Calculated volume per atom, maximum zone-centre phonon frequency without LO shift, density and minimum direct gap of crystals that contain selenium

This table contains 16 crystals that contain selenium. Their volume per atom, maximum zone-centre phonon frequency without LO shift, density and minimum direct gap were computed in GPAW 26.7.0 with PBE.

```
crystal	structure	volume per atom (Å³)	max. phonon at Γ, no LO shift (cm⁻¹)	density (g/cm³)	minimum direct gap (eV)
Ge2SnTeSe2	P3m1	26.58	179	5.722	0.4
Zn2HgTe2Se	I-4m2	29.54	181	6.235	0.2
In2CdTe2Se2	C2	33.58	188	5.334	0.7
ZnSe	P6_422	21.26	219	5.638	0.5
ZrSe2	P4_2/nmc	24.19	223	5.701	0.5
SrAgSeCl	P4/nmm	24.88	241	5.170	1.1
Sc2GeSe4	I-4m2	23.73	248	4.783	0.7
CaGa2Se4	I-4	27.88	257	4.215	2.2
Mg2Zn2TeSe3	Fmm2	26.73	286	4.223	1.6
MgTiSe3	R-3	22.57	289	4.548	0.6
MgZnSe2	P-4m2	25.19	294	4.081	1.7
FeSe2	Pnnm	16.72	309	7.080	0.9
Zn2SeS	P6_3mc	21.77	319	4.610	1.4
CsReSe4	I4_1/amd	40.86	325	4.301	0.7
Li4SeS	R-3m	16.90	401	2.273	3.6
Li3LaSeC	P3m1	16.08	498	4.315	1.7
```

Where the minimum direct gap is larger, the maximum zone-centre phonon frequency without LO shift is mostly higher too. An exception is found in CaGa2Se4 and CsReSe4: the minimum direct gap of CaGa2Se4 is larger (2.2 eV against 0.7 eV), yet its maximum zone-centre phonon frequency without LO shift is lower (257 cm⁻¹ against 325 cm⁻¹). Averaged over the 4 crystals that contain tellurium, the maximum zone-centre phonon frequency without LO shift is 208 cm⁻¹, while the remaining crystals average 302 cm⁻¹.